## Notes on crystals that contain magnesium: band gaps

Below you find the band gaps for 16 crystals that contain magnesium. The numbers are calculated values. We used PBE0@PBE in GPAW 26.7.0. The crystal structures were relaxed beforehand with a different method, PBE. Unlike the other columns, the mean atomic mass depends only on the formula.

| crystal | structure | mean atomic mass (u) | band gap (eV) |
|---|---|---|---|
| Mg14SiGeN12 | I222 | 21.8 | 3.2 |
| CaMgF4 | Pmn2_1 | 23.4 | 9.3 |
| BaMgC2O6 | R-3c | 28.2 | 7.3 |
| Mg3Zn2O5 | Immm | 28.4 | 5.0 |
| SrMgF4 | Cmc2_1 | 31.3 | 9.6 |
| MgZnCdO3 | Cm | 41.7 | 3.1 |
| MgCdO2 | Cm | 42.2 | 3.1 |
| CaMg2As2 | P-3m1 | 47.7 | 2.6 |
| Mg6Te5Se | P31m | 71.9 | 3.7 |
| SrMg2Sb2 | P-3m1 | 76.0 | 2.2 |
| MgTe | zinc blende | 76.0 | 3.8 |
| MgTe | wurtzite | 76.0 | 3.8 |
| Mg2Zn2Te3Se | Pmm2 | 80.1 | 2.7 |
| MgHgTeSe | R3m | 107.9 | 1.5 |
| MgZnHgTe3 | P3m1 | 112.2 | 1.7 |
| MgZnCd6Hg2Te10 | Pm | 122.1 | 1.6 |

The band gap spans a range from 1.5 eV for MgHgTeSe to 9.6 eV for SrMgF4. Compare the band gap with the mean atomic mass. On the whole, a larger band gap comes with a lower mean atomic mass. SrMgF4 and Mg14SiGeN12 break the pattern. SrMgF4 has the larger band gap, at 9.6 eV against 3.2 eV. Its mean atomic mass, 31.3 u, is higher than the 21.8 u of Mg14SiGeN12. Some of these crystals exist only on paper. Calculations of this kind cannot show which of them can be made.